**Computed transverse speed of sound, elastic constant C44, density and longitudinal speed of sound of crystals that contain oxygen**

Here is a table of 6 crystals that contain oxygen with their transverse speed of sound, elastic constant C44, density and longitudinal speed of sound, all calculated with SevenNet-l3i5 in SevenNet 0.13.0.

| crystal | structure | transverse speed of sound (km/s) | C44 (GPa) | density (g/cm³) | longitudinal speed of sound (km/s) |
|---|---|---|---|---|---|
| ScAlO3 | cubic perovskite | 5.22 | 119.36 | 4.103 | 9.463 |
| KLaTi2O6 | Fm-3m | 4.37 | 93.82 | 5.050 | 7.710 |
| Ba2SrZr3O9 | P4/mmm | 3.90 | 72.60 | 5.681 | 6.835 |
| Ba2TiNbO6 | P4/mmm | 3.72 | 82.84 | 6.164 | 6.615 |
| MgSc3O | Pm-3m | 3.40 | 44.38 | 3.224 | 6.836 |
| Ag8OF3 | P-3m1 | 1.50 | 19.89 | 8.349 | 3.616 |

On the whole, the density goes down as the longitudinal speed of sound goes up: where the longitudinal speed of sound is higher, the density is usually lower. The trend does not hold everywhere. ScAlO3 has a higher longitudinal speed of sound than MgSc3O (9.463 km/s vs. 6.836 km/s), and still its density (4.103 g/cm³) is higher than that of MgSc3O (3.224 g/cm³). Ag8OF3 has the highest density, at 8.349 g/cm³, while MgSc3O has the lowest, at 3.224 g/cm³. Ba2SrZr3O9 and MgSc3O almost match in longitudinal speed of sound (6.835 km/s, 6.836 km/s), and still the density separates them clearly (5.681 g/cm³, 3.224 g/cm³).